Calculated Young's modulus, elastic constant C11 and minimum optical phonon frequency for 19 crystals of space group R-3m that contain carbon (PET-MAD-S 1.6, UPET).

```
crystal     Young's modulus (GPa)  C11 (GPa)  min. optical phonon at Γ (cm⁻¹)
TaNb6C7                     301.2        375                             62.2
CaAs2C                       14.5         35                             80.7
Ti4MoC5                     411.5        468                             87.8
ScVC2                       407.1        431                            130.8
Ta2Nb2MoC5                  331.5        423                             74.5
Ta8C5                       326.1        418                            125.6
Ca3MgC4N8                    69.8        101                             99.4
Zr5C2N3                     371.0        414                             99.2
ZrV3C4                      410.4        448                            141.9
Ta2NbW2C5                   365.9        461                             59.9
YHfC2                       255.6        279                            140.7
V2GaC                       252.1        281                            133.8
TaSiC2                      341.4        453                            142.3
Ta2GeC                      173.8        277                             88.4
Ta3NbC4                     341.1        417                             75.2
ZrNb4C2N3                   317.0        409                             85.3
Hf2Mo3C5                    374.0        469                             82.0
MgSn3C4N8                    62.3         86                           -167.1
Hf2Mo2CN3                   353.7        446                             87.2
```

The highest minimum optical phonon frequency in the table is that of TaSiC2 (142.3 cm⁻¹), the lowest that of MgSn3C4N8 (-167.1 cm⁻¹). The Young's modulus does not follow the minimum optical phonon frequency in any obvious way across these crystals. For Ti4MoC5 and Ta2GeC the minimum optical phonon frequency is almost equal (87.8 cm⁻¹, 88.4 cm⁻¹), while the Young's modulus is 411.5 GPa for the first and 173.8 GPa for the second. Split by whether they contain nitrogen: 5 crystals do, with a mean minimum optical phonon frequency of 40.8 cm⁻¹, and the rest average 101.8 cm⁻¹.

Frequencies listed as negative are imaginary. Where they occur, the structure is not stable in this form. Caution: some of these crystals exist only on paper, and the calculations cannot tell which of them can be made.